**Results for crystals of two elements: volume per atom and density**

Collected below are the volume per atom and density of 16 crystals of two elements, obtained from PBE calculations carried out with VASP 6.6.1. Unlike the other columns, the mean atomic mass requires no calculation, since it is fixed by the formula.

```
crystal    structure  volume per atom (Å³)  mean atomic mass (u)  density (g/cm³)
Ba3Ge     Cu3Au type                 40.90                121.16             4.92
Sr3Be4         Pm-3m                 36.14                 42.70             1.96
Ca3Zr         P4/mmm                 34.10                 52.86             2.57
InSb       rock salt                 29.07                118.29             6.76
Sb5P2           P2/m                 26.79                 95.82             5.94
HoSe       rock salt                 24.98                121.95             8.11
MgS         wurtzite                 23.05                 28.18             2.03
Be3Te         P6/mmm                 20.82                 38.66             3.08
YRh        CsCl type                 20.22                 95.91             7.88
TiTa2         P6/mmm                 18.85                136.59            12.03
Ge2N     cubic Laves                 16.78                 53.09             5.25
Zn5O2           Immm                 16.68                 51.27             5.10
SnO2              Cm                 14.18                 50.24             5.88
Si2C3          P-3m1                 12.77                 18.44             2.40
Li2B          P4/mmm                 11.87                  8.23             1.15
MoH3           P-6m2                  6.91                 24.74             5.95
```

Of the crystals listed, TiTa2 has the highest density, at 12.03 g/cm³, and Li2B the lowest, at 1.15 g/cm³. Where the mean atomic mass is higher, the density is usually higher too. The tendency is not without exceptions. Thus Ca3Zr has a higher mean atomic mass than MoH3 (52.86 u against 24.74 u), yet its density is lower: 2.57 g/cm³ compared with 5.95 g/cm³. Why Ca3Zr is less dense than MoH3 despite its heavier atoms follows from the volumes per atom, 34.10 Å³ and 6.91 Å³. Density equals mean atomic mass over volume per atom, and the greater volume in Ca3Zr outweighs the greater mass. In the case of Ba3Ge and Sb5P2, the trend fails as well. With 121.16 u, the mean atomic mass of Ba3Ge is higher than that of Sb5P2 (95.82 u), whereas the density of Ba3Ge, at 4.92 g/cm³, is lower than the 5.94 g/cm³ of Sb5P2. Heavier atoms would by themselves make Ba3Ge denser than Sb5P2. The volume per atom, however, is 40.90 Å³ for Ba3Ge and only 26.79 Å³ for Sb5P2, and because density is mass over volume per atom, the larger volume gives Ba3Ge the lower density.

Volumes from PBE tend to be slightly larger than measured ones, which makes the densities slightly too low.